Density, volume per atom and formation energy for a set of crystals that contain niobium

Please find below the density, volume per atom and formation energy of 9 crystals that contain niobium, which I calculated with PBEsol in VASP 6.6.1.

| crystal | structure | density (g/cm³) | volume per atom (Å³) | formation energy (eV/atom) |
|---|---|---|---|---|
| TaNbP8 | P4/mmm | 5.33 | 16.27 | −0.3111 |
| HfNb3Si4 | Pm | 7.62 | 15.51 | −0.6960 |
| NbMoN2 | R-3m | 8.83 | 10.19 | −0.7276 |
| NbCr2MoN4 | Pmm2 | 7.96 | 9.10 | −0.7846 |
| Nb2PNO | P2/m | 4.73 | 17.32 | −1.0806 |
| TaNb3P4 | C2 | 7.81 | 15.52 | −1.0852 |
| Nb6CN5 | C2/m | 8.35 | 10.60 | −1.1406 |
| Nb4VN5 | P-6m2 | 8.00 | 10.22 | −1.3440 |
| Nb3WO8 | C2/m | 7.12 | 11.48 | −2.4696 |

The density is highest for NbMoN2 and lowest for Nb2PNO, at 8.83 g/cm³ and 4.73 g/cm³. The volume per atom and the density tend to move in opposite directions: crystals with a larger volume per atom mostly show a lower density.

An exception can be seen in TaNb3P4, whose volume per atom (15.52 Å³) is larger than that of Nb3WO8 (11.48 Å³), while its density (7.81 g/cm³) is higher than that of Nb3WO8 (7.12 g/cm³). The higher density of TaNb3P4 compared with Nb3WO8 comes from the mass of its atoms. They weigh 73 u on average, against 49 u, which outweighs the larger volume per atom of TaNb3P4.